**Computed formation energy and lattice parameter a for crystals of space group P3m1 that contain arsenic**

The following table contains calculated values of the formation energy and lattice parameter a for 17 crystals of space group P3m1 that contain arsenic. The calculations were performed in CP2K with PBE+D3. Unlike the other columns, the mean atomic mass derives from the chemical formula alone.

\begin{tabular}{lrrr}
\hline
crystal & formation energy (eV/atom) & mean atomic mass (u) & a (Å) \\
\hline
In2SbAs & -0.16 & 106.6 & 4.50 \\
Ag2PbAsI & -0.16 & 125.0 & 4.47 \\
AlIn2Sb2As & -0.17 & 95.8 & 4.47 \\
In3SbAsP & -0.17 & 95.4 & 4.40 \\
GaInSbAs & -0.13 & 95.3 & 4.35 \\
Al3Sb2As & -0.25 & 66.6 & 4.27 \\
In2AsP & -0.25 & 83.9 & 4.27 \\
AlIn3As3P & -0.30 & 78.4 & 4.22 \\
Ga3SbAsP & -0.28 & 72.8 & 4.10 \\
AlIn3As3N & -0.18 & 76.3 & 4.08 \\
Al3As2P & -0.54 & 43.6 & 3.98 \\
Ga3AsP2 & -0.44 & 57.7 & 3.93 \\
Ga6AsP5 & -0.46 & 54.0 & 3.91 \\
ZnSiAsP & -0.19 & 49.8 & 3.86 \\
GaInAsN & -0.12 & 68.4 & 3.79 \\
AlBAs2 & -0.02 & 46.9 & 3.69 \\
AlIn2AsN2 & -0.27 & 59.9 & 3.22 \\
\hline
\end{tabular}

Of the crystals in the table, In2SbAs has the largest lattice parameter a, at 4.50 Å, and AlIn2AsN2 has the smallest, at 3.22 Å. In general, crystals with a larger lattice parameter a also have a higher mean atomic mass, although the relation is not strict. This does not hold for Al3As2P and AlIn2AsN2. The lattice parameter a is 3.98 Å for Al3As2P and 3.22 Å for AlIn2AsN2, whereas the mean atomic mass is 43.6 u for Al3As2P and 59.9 u for AlIn2AsN2, so that the mean atomic mass of Al3As2P is lower. The results for Al3Sb2As and AlIn3As3N do not follow the tendency either. Al3Sb2As shows the larger lattice parameter a of the two (4.27 Å compared with 4.08 Å), whereas its mean atomic mass, at 66.6 u, is lower than the value of 76.3 u obtained for AlIn3As3N. Separating the 3 crystals that contain nitrogen from the rest gives mean lattice parameters a of 3.70 Å and 4.17 Å, respectively.